Point defects in crystals that contain aluminium compared by defect formation energy, maximum atomic spin moment, maximum shift of a host atom and density of states near the Fermi level

PBEsol calculations in the unnamed code gave the defect formation energy, maximum atomic spin moment, maximum shift of a host atom and density of states near the Fermi level listed here for 8 point defects in crystals that contain aluminium.

```
crystal,crystal structure,defect,defect formation energy (eV),max. spin moment of an atom (μB),max. shift of a host atom (Å),DOS within 0.4 eV of the Fermi level (states/eV per atom)
Al3Fe2,I4/mmm,"Al-on-Fe antisite, cell of 25 atoms",1.66,0.0,0.1,0.61
Sr2AlMoO6,Fm-3m,"O interstitial, cell of 41 atoms",0.82,0.3,0.7,0.28
Al2CoAg,P4/mmm,"Ag vacancy, cell of 31 atoms",0.59,0.5,0.1,0.39
AlNi7,Fm-3m,"Ni vacancy (next to 12 Ni), cell of 31 atoms",1.78,0.6,0.0,1.26
AlCo,C2/m,"Al vacancy, cell of 35 atoms",2.96,0.8,0.1,0.81
VAlCo2,Heusler,"V vacancy, cell of 31 atoms",2.26,0.8,0.1,0.75
NbAlCo2,Heusler,"Al-on-Nb antisite, cell of 32 atoms",-0.40,1.0,0.0,0.53
AlCo2,P-3m1,"Al vacancy, cell of 35 atoms",3.29,1.8,0.1,1.05
```

In most pairs of crystals, the one with the higher defect formation energy also has the higher density of states near the Fermi level. The trend fails for the O interstitial in Sr2AlMoO6 against the Al-on-Nb antisite in NbAlCo2. With the higher defect formation energy (0.82 eV against -0.40 eV), the O interstitial in Sr2AlMoO6 has the lower density of states near the Fermi level (0.28 states/eV per atom against 0.53 states/eV per atom). Of all entries, the Al vacancy in AlCo2 has the highest defect formation energy, at 3.29 eV, while the Al-on-Nb antisite in NbAlCo2 has the lowest, at -0.40 eV. All defects are neutral. Energies refer to exchange of atoms with the pure elements.